### Elastic constant C12 and maximum zone-centre phonon frequency without LO shift of crystals of space group I-4m2, a worked exercise

The table below lists the elastic constant C12 and maximum zone-centre phonon frequency without LO shift of 12 crystals of space group I-4m2, all calculated with MACE-MPA-0 in MACE.

| crystal | C12 (GPa) | max. phonon at Γ, no LO shift (cm⁻¹) |
|---|---|---|
| ZnGaCuIr | 125.5 | 174 |
| Cu2AgRu | 146.6 | 214 |
| SrFePdGe2 | 21.8 | 214 |
| NbAl2Ni | 181.4 | 354 |
| Mg2Cu3O5 | 84.4 | 507 |
| WMoB2 | 289.6 | 604 |
| AlGa2N3 | 27.1 | 732 |
| FeCoB2 | 205.3 | 739 |
| HfCdAs2O8 | 52.0 | 847 |
| CrMoPb2O8 | 27.5 | 874 |
| TaNbB2O8 | 25.4 | 940 |
| TaSi2SbO8 | 92.7 | 962 |

No clear tendency links the maximum zone-centre phonon frequencies without LO shift to the elastic constants C12 of these crystals. The 3 crystals that contain boron have a mean elastic constant C12 of 173.4 GPa, while the others average 84.3 GPa.

AlGa2N3 and FeCoB2 have almost the same maximum zone-centre phonon frequency without LO shift, 732 cm⁻¹ and 739 cm⁻¹, but clearly different elastic constants C12: 27.1 GPa and 205.3 GPa. At one end of the range of elastic constants C12 stands WMoB2, with 289.6 GPa. At the other end is SrFePdGe2, with 21.8 GPa.